# Table of calculated maximum zone-centre phonon frequency without LO shift and volume per atom for crystals of the CsCl type

All values of maximum zone-centre phonon frequency without LO shift and volume per atom in the table refer to 11 crystals of the CsCl type and were computed with SevenNet at the SevenNet-0 level.

| crystal | max. phonon at Γ, no LO shift (cm⁻¹) | volume per atom (Å³) |
|---|---|---|
| BaCa | 95 | 52.0 |
| ThLa | 31 | 33.6 |
| InSb | 50 | 27.2 |
| YRh | 113 | 20.4 |
| MgAg | 173 | 18.6 |
| MgPd | 187 | 16.2 |
| MgRh | 229 | 15.3 |
| TiIr | 140 | 15.2 |
| TiRu | 148 | 14.7 |
| AlRh | 235 | 13.6 |
| CoCu | 239 | 11.5 |

In general, a higher maximum zone-centre phonon frequency without LO shift goes along with a smaller volume per atom in this set. Not all pairs follow the trend. For MgAg, the maximum zone-centre phonon frequency without LO shift is higher than for TiIr (173 cm⁻¹ against 140 cm⁻¹), while the volume per atom of MgAg (18.6 Å³) is larger than that of TiIr (15.2 Å³). A further exception concerns MgPd and TiRu: although MgPd has the higher maximum zone-centre phonon frequency without LO shift (187 cm⁻¹ against 148 cm⁻¹), its volume per atom of 16.2 Å³ is larger than the 14.7 Å³ found for TiRu. The volume per atom is largest for BaCa (52.0 Å³) and smallest for CoCu (11.5 Å³).